Table of band gaps for crystals of space group P3m1 that contain oxygen

The table lists the band gaps of 6 crystals of space group P3m1 that contain oxygen, calculated with PBE+D3(BJ) in Quantum ESPRESSO. A prior PBEsol relaxation fixes the structures used here. The calculations do not produce the mean atomic mass. The formula determines it.

| crystal | band gap (eV) | mean atomic mass (u) |
|---|---|---|
| ZnHgO2 | 0.00 | 74.5 |
| AlInCO | 0.00 | 42.5 |
| MgZnCdO3 | 1.14 | 41.7 |
| ZnCuO2 | 0.00 | 40.2 |
| MgZn3O4 | 1.24 | 35.6 |
| MgZn2O3 | 1.27 | 33.8 |

A higher mean atomic mass usually goes with a smaller band gap in this set. One exception is MgZnCdO3 compared with ZnCuO2. Its mean atomic mass is higher (41.7 u against 40.2 u), while its band gap is larger (1.14 eV against 0.00 eV). AlInCO and MgZnCdO3 share almost the same mean atomic mass (42.5 u, 41.7 u) and still differ clearly in band gap (0.00 eV, 1.14 eV). The mean band gap is 1.22 eV over the 3 crystals that contain magnesium and 0.00 eV over the others.